### Values of band gap and mean nearest-neighbour distance calculated for crystals of space group P4/mmm that contain oxygen

The band gap and mean nearest-neighbour distance reported here for 13 crystals of space group P4/mmm that contain oxygen are calculated values. They were obtained with VASP, using MS2.

\begin{tabular}{lrr}
\hline
crystal & band gap (eV) & mean nearest-neighbour distance (Å) \\
\hline
BaSrSeO & 2.0 & 2.94 \\
SrHf2PbO6 & 3.4 & 2.22 \\
BaSn2PbO6 & 1.7 & 2.21 \\
SrCaHf2O6 & 4.0 & 2.21 \\
BaCaSn2O6 & 1.7 & 2.19 \\
SrCaSn2O6 & 2.0 & 2.18 \\
Ba2NbRuO6 & 0.0 & 2.17 \\
Hf2TiPb3O9 & 2.0 & 2.16 \\
TaInSn2O6 & 1.6 & 2.14 \\
TiNbPb2O6 & 0.0 & 2.14 \\
MgZnO2 & 1.7 & 2.12 \\
TaAlPb2O6 & 1.5 & 2.08 \\
TaAlSn2O6 & 1.1 & 2.06 \\
\hline
\end{tabular}

The largest mean nearest-neighbour distance in the table is found for BaSrSeO, at 2.94 Å, and the smallest for TaAlSn2O6, at 2.06 Å. In general, a larger mean nearest-neighbour distance is accompanied by a larger band gap. Counter to this tendency, the band gap of Ba2NbRuO6 (0.0 eV) is smaller than that of MgZnO2 (1.7 eV), even though the mean nearest-neighbour distance of Ba2NbRuO6 is larger (2.17 Å vs 2.12 Å). The tendency is also not followed by BaSn2PbO6 and Hf2TiPb3O9. A larger mean nearest-neighbour distance is computed for BaSn2PbO6 (2.21 Å) than for Hf2TiPb3O9 (2.16 Å), whereas the band gap of BaSn2PbO6, 1.7 eV, is smaller than that of Hf2TiPb3O9, 2.0 eV.